**Table of band gap, energy above the bulk, ionisation energy and electron affinity for sheets that contain sulfur**

The following 8 sheets that contain sulfur are shown with band gap, energy above the bulk, ionisation energy and electron affinity. The calculations used rVV10 and were run in Quantum ESPRESSO.

```
crystal            form  band gap (eV)  energy above the bulk (J/m²)  ionisation energy (eV)  electron affinity (eV)
GeS            2 layers          1.567                          0.55                     5.1                     3.6
MoS2       single layer          1.604                          0.47                     6.1                     4.5
PdS2           4 layers          0.216                          0.55                     5.1                     4.9
HfS2           2 layers          0.754                          0.38                     6.7                     6.0
SnS            3 layers          1.149                          0.57                     4.7                     3.6
Ge2SeS         4 layers          1.162                          0.52                     4.9                     3.8
GeSnBi4S8      2 layers          0.636                          0.36                     6.1                     5.4
PtGeSe2S2  single layer          1.101                          0.45                     6.1                     5.0
```

Of these crystals, SnS has the highest energy above the bulk, at 0.57 J/m². GeSnBi4S8 has the lowest energy above the bulk, at 0.36 J/m². The electron affinity and the energy above the bulk tend to run opposite. A larger electron affinity usually comes with a lower energy above the bulk. An exception is PdS2. It has a larger electron affinity than Ge2SeS (4.9 eV and 3.8 eV), yet a higher energy above the bulk (0.55 J/m² and 0.52 J/m²).